For 12 crystals that contain aluminium I calculated the density of states near the Fermi level, elastic constant C12 and shear modulus with PBEsol, using Quantum ESPRESSO, and the following table sets out the results.

| crystal | DOS within 0.2 eV of the Fermi level (states/eV per atom) | C12 (GPa) | shear modulus (GPa) |
|---|---|---|---|
| Al2Cd (CdI2 type) | 0.343 | 62 | 15 |
| AlInSbP (P3m1) | 0.089 | 40 | 26 |
| AlAg (WC type) | 0.241 | 83 | 36 |
| SrAl2H2 (P-3m1) | 0.056 | 29 | 40 |
| AlB2AsP2 (P3m1) | 0.229 | 20 | 50 |
| TiAl2Pt (P4/mmm) | 0.365 | 106 | 63 |
| TiAlCu2 (Heusler) | 0.415 | 132 | 64 |
| Al3Mo2 (I4/mmm) | 0.525 | 150 | 65 |
| Al2NiCu (Heusler) | 0.227 | 136 | 66 |
| AlPd (P2_13) | 0.252 | 116 | 72 |
| Al3NiRhRu (P4mm) | 0.263 | 144 | 112 |
| AlRh7 (Fm-3m) | 0.961 | 205 | 152 |

- On the whole, crystals with a higher elastic constant C12 also have a higher density of states near the Fermi level, though the rule is not strict.
- I would point to Al2NiCu and Al2Cd as a case that goes against this. Although Al2NiCu has the higher elastic constant C12 (136 GPa, compared with 62 GPa), its density of states near the Fermi level (0.227 states/eV per atom) is lower than that of Al2Cd (0.343 states/eV per atom).
- Of the crystals in the table, AlRh7 has the highest density of states near the Fermi level (0.961 states/eV per atom) and SrAl2H2 the lowest (0.056 states/eV per atom).